Table of crystals of three elements with minimum direct gaps

We calculated the minimum direct gaps of 11 crystals of three elements. The method was LDA. The calculations ran in Quantum ESPRESSO. The crystal structures were relaxed beforehand with r2SCAN. The mean atomic mass was not calculated. It is taken from the formula.

| crystal | structure | mean atomic mass (u) | minimum direct gap (eV) |
|---|---|---|---|
| B3As2N | Imm2 | 33 | 0.61 |
| TlPbI3 | Cmcm | 158 | 1.95 |
| B3SbAs2 | Imm2 | 51 | 1.36 |
| AlCuSe2 | I-42d | 62 | 0.83 |
| Al2GaAs3 | Imm2 | 58 | 1.22 |
| Si3GeO8 | C2 | 24 | 4.75 |
| RbGeI3 | R3m | 108 | 0.90 |
| InPbI3 | Cmcm | 141 | 1.84 |
| GeSnO4 | Pnc2 | 43 | 1.42 |
| ZrHf3O8 | P-42m | 63 | 4.44 |
| SnSiO4 | I4_1md | 35 | 2.44 |

For these crystals, knowing the minimum direct gap does not help to guess the mean atomic mass. The mean minimum direct gap is 3.26 eV for the 4 crystals that contain oxygen. It is 1.24 eV for the others.